**Point defects in crystals that contain antimony: maximum gap near the Fermi level and maximum shift of a host atom**

For 16 point defects in crystals that contain antimony I calculated the maximum gap near the Fermi level and maximum shift of a host atom with r2SCAN, using the unnamed code. The results are in the table below.

```json
[
  {"crystal": "GaSb", "crystal structure": "zinc blende", "defect": "Ga-on-Sb antisite, cell of 32 atoms", "max. gap near the Fermi level (eV)": 0.322, "max. shift of a host atom (Å)": 0.183},
  {"crystal": "YPtSb", "crystal structure": "half-Heusler", "defect": "Pt vacancy, cell of 47 atoms", "max. gap near the Fermi level (eV)": 0.375, "max. shift of a host atom (Å)": 0.169},
  {"crystal": "AlGaSbAs", "crystal structure": "R3m", "defect": "As-on-Ga antisite, +0.8% biaxial strain in the (0001) plane, cell of 28 atoms", "max. gap near the Fermi level (eV)": 0.390, "max. shift of a host atom (Å)": 0.282},
  {"crystal": "GaIn5Sb2P4", "crystal structure": "C222", "defect": "P interstitial, cell of 25 atoms", "max. gap near the Fermi level (eV)": 0.466, "max. shift of a host atom (Å)": 0.532},
  {"crystal": "NaSb", "crystal structure": "P2_1/c", "defect": "Na-on-Sb antisite (site 2 of 2), cell of 32 atoms", "max. gap near the Fermi level (eV)": 0.470, "max. shift of a host atom (Å)": 0.500},
  {"crystal": "Ag10SbPS8", "crystal structure": "Cm", "defect": "Cu interstitial, cell of 41 atoms", "max. gap near the Fermi level (eV)": 0.500, "max. shift of a host atom (Å)": 0.424},
  {"crystal": "ZrHf2Ni4Sb4", "crystal structure": "I-42m", "defect": "Sb interstitial, cell of 34 atoms", "max. gap near the Fermi level (eV)": 0.510, "max. shift of a host atom (Å)": 0.209},
  {"crystal": "Al2SbAs", "crystal structure": "R3m", "defect": "Al vacancy (next to 1 As and 3 Sb), cell of 27 atoms", "max. gap near the Fermi level (eV)": 0.517, "max. shift of a host atom (Å)": 0.393},
  {"crystal": "AlGaSbP", "crystal structure": "Cm", "defect": "Al-on-Ga antisite, −1.5% biaxial strain in the (10-10) plane, cell of 36 atoms", "max. gap near the Fermi level (eV)": 0.553, "max. shift of a host atom (Å)": 0.028},
  {"crystal": "Bi3SbTe5Se", "crystal structure": "–", "defect": "Te vacancy (site 5 of 5), sheet, cell of 19 atoms", "max. gap near the Fermi level (eV)": 0.585, "max. shift of a host atom (Å)": 0.295},
  {"crystal": "GaIn3SbP3", "crystal structure": "R3m", "defect": "Sb-on-Ga antisite, cell of 32 atoms", "max. gap near the Fermi level (eV)": 0.732, "max. shift of a host atom (Å)": 0.357},
  {"crystal": "NbSbO4", "crystal structure": "Pna2_1", "defect": "Nb interstitial, cell of 49 atoms", "max. gap near the Fermi level (eV)": 0.790, "max. shift of a host atom (Å)": 0.872},
  {"crystal": "Ga4SbAsP2", "crystal structure": "I-4", "defect": "Ga-on-As antisite, cell of 40 atoms", "max. gap near the Fermi level (eV)": 0.833, "max. shift of a host atom (Å)": 0.154},
  {"crystal": "Bi2Sb4Te9", "crystal structure": "–", "defect": "Sb vacancy (site 1 of 4), sheet, cell of 29 atoms", "max. gap near the Fermi level (eV)": 0.876, "max. shift of a host atom (Å)": 0.289},
  {"crystal": "MgSb2O6", "crystal structure": "P4_2/mnm", "defect": "O vacancy (site 2 of 2), cell of 35 atoms", "max. gap near the Fermi level (eV)": 1.002, "max. shift of a host atom (Å)": 0.085},
  {"crystal": "Na4Mg4Sb3P", "crystal structure": "Cm", "defect": "Sb-on-P antisite, cell of 48 atoms", "max. gap near the Fermi level (eV)": 1.064, "max. shift of a host atom (Å)": 0.216}
]
```

Maximum shift of a host atom ranges from 0.028 Å for the Al-on-Ga antisite in AlGaSbP up to 0.872 Å for the Nb interstitial in NbSbO4. I see no clear relation between maximum shift of a host atom and maximum gap near the Fermi level in this table.